## Results for crystals of four elements: mean nearest-neighbour distance, elastic constant C44 and elastic constant C33

Below are 9 crystals of four elements with their mean nearest-neighbour distance, elastic constant C44 and elastic constant C33, as calculated in the unnamed plane-wave code with PBE.

| crystal | structure | mean nearest-neighbour distance (Å) | C44 (GPa) | C33 (GPa) |
|---|---|---|---|---|
| AlIn2Sb2P | P3m1 | 2.6485 | 22.3 | 91.93 |
| ZrHfSi2O8 | I-4m2 | 1.7232 | 102.5 | 449.78 |
| SrCaGe2O6 | P4/mmm | 2.0582 | 131.6 | 286.29 |
| HfCd2SnO6 | R3 | 2.1063 | 74.5 | 199.28 |
| Li2TaNbO6 | P4/m | 2.0648 | 67.1 | 466.15 |
| Mg2Zn3Te3Se2 | R3m | 2.6277 | 16.4 | 79.83 |
| Ti2GaNi2P | R3m | 2.3861 | 74.3 | 271.14 |
| CdHgTeS | P-4m2 | 2.6769 | 16.6 | 52.05 |
| CaMgNb2P4 | P4/mmm | 2.6026 | 47.5 | 260.88 |

On the whole, the mean nearest-neighbour distance and the elastic constant C44 move in opposite directions: a larger mean nearest-neighbour distance tends to come with a lower elastic constant C44. AlIn2Sb2P and Mg2Zn3Te3Se2 go the other way. Although the mean nearest-neighbour distance of AlIn2Sb2P (2.6485 Å) is larger than that of Mg2Zn3Te3Se2 (2.6277 Å), the elastic constant C44 of AlIn2Sb2P (22.3 GPa) is higher than that of Mg2Zn3Te3Se2 (16.4 GPa). Of all crystals in the table, CdHgTeS has the largest mean nearest-neighbour distance (2.6769 Å) and ZrHfSi2O8 the smallest mean nearest-neighbour distance (1.7232 Å).